## Computed maximum atomic spin moment and distance to the site's neighbours for point defects in crystals that contain manganese

Below, 10 point defects in crystals that contain manganese with their maximum atomic spin moment and distance to the site's neighbours, each value calculated at the LDA level in the unnamed code.

\begin{tabular}{lrrrr}
\hline
crystal & crystal structure & defect & max. spin moment of an atom (μB) & mean distance to neighbours (Å) \\
\hline
Mn2CrGaN & Pmm2 & 25\% Ti & 0.9 & 1.9888 \\
HfMnO3 & R3c & In-doped, cell of 40 atoms & 3.8 & 2.3270 \\
MnFe & CsCl type & 25\% Zn & 1.5 & 2.3883 \\
MnZnS2 & P4/mmm & Fe-doped, cell of 32 atoms & 3.6 & 2.4027 \\
La2Mn3AuSi4 & P-4m2 & Zn-doped, cell of 30 atoms & 2.4 & 2.4307 \\
MnGaCo2 & Heusler & Pb-doped, cell of 32 atoms & 2.7 & 2.5303 \\
MnFeNiPt & P4mm & Cr-doped, cell of 32 atoms & 2.9 & 2.5392 \\
MnPt3 & Cu3Au type & Ga-doped, cell of 32 atoms & 3.6 & 2.7302 \\
CaMn2AsP & P3m1 & Sr-doped, cell of 30 atoms & 1.7 & 2.9461 \\
MnFe5Se6 & P-3m1 & 20\% In & 2.8 & 3.2502 \\
\hline
\end{tabular}

Distance to the site's neighbours and maximum atomic spin moment show no clear relation in this table. The distance to the site's neighbours of Fe-doped MnZnS2 (2.4027 Å) is close to that of Zn-doped La2Mn3AuSi4 (2.4307 Å). Their maximum atomic spin moment values, 3.6 μB and 2.4 μB, are not. The maximum atomic spin moment of In-doped HfMnO3 is the largest in the set (3.8 μB), and that of Mn2CrGaN with 25% Ti is the smallest (0.9 μB).